**Computed minimum direct gaps of crystals of space group P3m1 that contain nitrogen**

Tabulated are calculated minimum direct gaps (AM05, SIESTA) for 11 crystals of space group P3m1 that contain nitrogen. Before these calculations, each structure was relaxed with PBEsol. Unlike the other columns, the mean atomic mass is fixed by the formula alone.

```
crystal     minimum direct gap (eV)  mean atomic mass (u)
AlGa3In2N6                     0.80                 45.82
Ga3AlN4                        2.44                 36.52
Sc2GaN3                        2.47                 33.61
Al3InN4                        1.33                 31.47
GaAlN2                         2.88                 31.18
YAl3N4                         2.53                 28.23
Al5InN6                        1.52                 27.81
GaAl3N4                        3.42                 25.84
ScAl2N3                        2.96                 23.49
ScAl3N4                        3.05                 22.74
Al5BN6                         3.59                 19.15
```

Where the mean atomic mass is higher, the minimum direct gap is usually smaller. Counter to this, the minimum direct gap of Ga3AlN4 (2.44 eV) is larger than that of Al3InN4 (1.33 eV), although Ga3AlN4 has the higher mean atomic mass (36.52 u against 31.47 u). Extremes of minimum direct gap: Al5BN6 at 3.59 eV and AlGa3In2N6 at 0.80 eV. The 3 crystals that contain indium have a mean minimum direct gap of 1.22 eV, against 2.92 eV for the rest.